Below are the effective hole mass, minimum direct gap, formation energy and effective electron mass of 13 crystals that contain aluminium. They were calculated, not measured. The method was optB88-vdW, and the program was SIESTA.

```
crystal	structure	hole mass (mₑ)	minimum direct gap (eV)	formation energy (eV/atom)	electron mass (mₑ)
AlGa2As3	P6_3mc	0.08	0.345	-0.431	0.03
AlIn4P5	R3m	0.15	0.702	-0.307	0.06
AlGa2AsP2	P3m1	0.16	1.052	-0.492	0.09
AlGa2P3	P6_3mc	0.27	1.495	-0.517	0.32
GaAlP2	P-4m2	0.27	1.742	-0.589	0.19
Al4AsP3	Amm2	0.31	1.588	-0.715	0.32
Al4PN3	Cm	0.43	0.477	-1.254	0.25
LiLu4AlS8	F-43m	0.55	1.078	-2.064	0.38
LuAlGa2Se6	R3	0.85	0.354	-0.896	0.08
LuAlGa2S6	R3	1.04	1.046	-1.207	0.18
NaLiAl2S4	C222_1	1.07	3.427	-1.475	0.37
LaYAl2O6	P-3m1	1.68	3.651	-3.469	0.41
YAlN2	P3m1	1.71	2.613	-1.693	0.30
```

Sorted by formation energy, the table starts with LaYAl2O6 at -3.469 eV/atom. It ends with AlIn4P5 at -0.307 eV/atom. In most pairs of crystals, the one with the larger effective hole mass has the lower formation energy. Compare LuAlGa2Se6 with Al4PN3. LuAlGa2Se6 has the larger effective hole mass of the two, 0.85 mₑ against 0.43 mₑ. Its formation energy is still higher, -0.896 eV/atom against -1.254 eV/atom. This pair is an exception. Taken together, the 6 crystals that contain phosphorus average -0.646 eV/atom in formation energy. The remaining crystals average -1.605 eV/atom. Compare LaYAl2O6 with YAlN2. Their effective hole masses nearly match, 1.68 mₑ against 1.71 mₑ. Their formation energies, -3.469 eV/atom and -1.693 eV/atom, are clearly apart.